### Computed band gaps for selected crystals that contain silicon

The values in the table were not taken from experiment but calculated with rSCAN in VASP: they gave the band gaps of 10 crystals that contain silicon. All crystal structures had been relaxed beforehand with PBEsol. Unlike the other columns, the mean atomic mass was not calculated but taken from the chemical formula.

| crystal | structure | band gap (eV) | mean atomic mass (u) |
|---|---|---|---|
| ZrW3Si4 | Pmm2 | 0.000 | 94 |
| Au4SiPbSb2P2 | Amm2 | 0.000 | 133 |
| PtSi | I-4m2 | 0.000 | 112 |
| Pt2Si | P6_3/mmc | 0.000 | 139 |
| Sr2Si | Pnma | 0.543 | 68 |
| Mg4Si2GeSnO12 | P1 | 3.460 | 27 |
| BeSiAs2 | R3m | 0.283 | 47 |
| Si3Ge | Fmm2 | 0.321 | 39 |
| Mo3Si5Ge | Cm | 0.000 | 56 |
| Cs2SiI3Cl3 | R3m | 1.369 | 87 |

Taking only the 3 crystals that contain germanium, we obtained a mean band gap of 1.260 eV, compared with 0.314 eV for all others. On the whole, the band gap was smaller where the mean atomic mass was higher. One exception was Cs2SiI3Cl3. Its mean atomic mass of 87 u was higher than the 47 u of BeSiAs2, but its band gap of 1.369 eV was larger than the 0.283 eV of BeSiAs2.

Whether all of these crystals can actually be made was not settled by the calculations, and some of them exist only on paper.